### Formation energies of crystals that contain gold

The rows hold 12 crystals that contain gold. Their formation energies are calculated values, obtained with PBE in VASP 6.6.1. Mean atomic masses follow from the formulas. They are not results of the calculations.

```
crystal,structure,mean atomic mass (u),formation energy (eV/atom)
Li4AgAuF10,Amm2,32.7,-1.9823
V2FeAuO7,C2,42.4,-1.7007
KYAl2Au2,Cm,96.0,-0.3458
ScGaAu2Se4,P-3m1,103.1,-0.6556
Cu3AuSn4,C2/m,107.8,-0.0683
Ni2AuSn,Pm-3m,108.3,-0.0620
FeAuPd6,P4/mmm,111.4,-0.0886
CuAu2Pd3Sn6,P-3m1,124.1,-0.3253
NaAu3Se2,P-3m1,128.6,-0.3058
Cu2AuPt,F-43m,129.8,0.0069
AuSn2Pb2,Aea2,169.8,-0.0586
CdAuPb8,C222,196.7,0.0162
```

Crystals with a higher mean atomic mass tend to have a higher formation energy. CuAu2Pd3Sn6 breaks the tendency. With 124.1 u, its mean atomic mass is higher than the 107.8 u of Cu3AuSn4. Its formation energy of -0.3253 eV/atom is lower than the -0.0683 eV/atom of Cu3AuSn4. NaAu3Se2 and Ni2AuSn likewise go against the tendency. With 128.6 u, NaAu3Se2 has the higher mean atomic mass of the two. Ni2AuSn has 108.3 u. Yet the formation energy of NaAu3Se2, -0.3058 eV/atom, is lower than that of Ni2AuSn, -0.0620 eV/atom. CdAuPb8 has the highest formation energy in the table, 0.0162 eV/atom. Li4AgAuF10 has the lowest formation energy, -1.9823 eV/atom.